We calculated the formation energy, density, maximum zone-centre phonon frequency without LO shift and transverse speed of sound for 21 crystals that contain nitrogen and collected the results in the table below. The method was PBEsol, and the program was the unnamed code.

```
crystal    structure  formation energy (eV/atom)  density (g/cm³)  max. phonon at Γ, no LO shift (cm⁻¹)  transverse speed of sound (km/s)
Ge5SnN8         R-3m                       -0.02            6.704                                800.72                             4.739
CrMoCN         P-6m2                       -0.36            8.040                                722.82                             5.668
TaV2CN2         P3m1                       -0.93            9.528                                718.81                             4.774
Al4GaN5          I-4                       -1.28            3.860                                717.42                             5.476
Sc3GaN4       P4/mmm                       -1.55            5.014                                678.95                             5.493
Nb4Al2CN       P-3m1                       -0.70            6.663                                659.81                             3.925
HfNb5N6        P-6m2                       -1.40            9.506                                659.68                             4.623
Zr2SiN3        P-3m1                       -1.22            6.707                                656.82                             4.349
Sc4GaInN6         Pm                       -1.33            5.579                                648.00                             4.589
AlIn3N4        P-43m                       -0.32            6.312                                630.65                             3.199
TiMoN2          P312                       -1.18            7.434                                623.44                             5.486
ZrTi3N2         Amm2                       -1.41            5.616                                619.75                             4.593
YSc3InN5         R3m                       -1.53            5.633                                616.84                             4.767
VWN           P4/nmm                       -0.47           12.666                                569.61                             3.575
ZrHf2TiN4       C2/m                       -1.88           10.374                                568.23                             4.013
InN         wurtzite                        0.00            6.911                                561.46                             2.793
Ga4PN3         P-43m                       -0.33            5.475                                553.17                             3.825
MgHf3N4        Pm-3m                       -1.77           11.476                                543.05                             4.075
In4PN3         P-43m                        0.08            6.252                                488.33                             2.585
In6As5N         P31m                       -0.11            5.842                                479.68                             2.161
Y6Al2N         Fm-3m                       -0.62            4.672                                422.62                             3.129
```

The highest transverse speed of sound in the table belonged to CrMoCN, with 5.668 km/s, and the lowest to In6As5N, with 2.161 km/s. Next we compared the maximum zone-centre phonon frequency without LO shift with the transverse speed of sound. Crystals with a higher maximum zone-centre phonon frequency without LO shift mostly had a higher transverse speed of sound as well, though not in every case. The trend breaks for Nb4Al2CN and YSc3InN5. Although the maximum zone-centre phonon frequency without LO shift of Nb4Al2CN is higher (659.81 cm⁻¹, compared with 616.84 cm⁻¹ for YSc3InN5), the transverse speed of sound of Nb4Al2CN is lower (3.925 km/s, compared with 4.767 km/s). The 6 crystals that contain indium had a mean transverse speed of sound of 3.349 km/s. For the other crystals the mean was 4.516 km/s.